The effective electron mass and band gap of crystals that contain phosphorus

For this report I calculated the effective electron mass and band gap of 6 crystals that contain phosphorus, using AM05 in VASP, and the results are gathered in the table below. The crystal structures had already been relaxed with r2SCAN before these calculations were done. The mean atomic mass was not calculated but simply worked out from each formula.

```
crystal	structure	electron mass (mₑ)	mean atomic mass (u)	band gap (eV)
Na2Mg2SbP	Cm	0.11	41.22	0.4
HgP4	P2_1/c	0.34	64.90	0.6
Al3In2As3P2	R3m	0.09	59.73	0.9
Al5AsP3N	Imm2	0.27	31.68	1.1
Au3PS3	R3c	0.44	102.58	1.7
Cs2AsPH4O8	Pm	0.59	31.48	4.5
```

There is a general tendency for the effective electron mass to be larger where the band gap is larger. Al3In2As3P2 goes against this. Its band gap is larger than that of Na2Mg2SbP (0.9 eV against 0.4 eV), yet its effective electron mass is smaller (0.09 mₑ against 0.11 mₑ).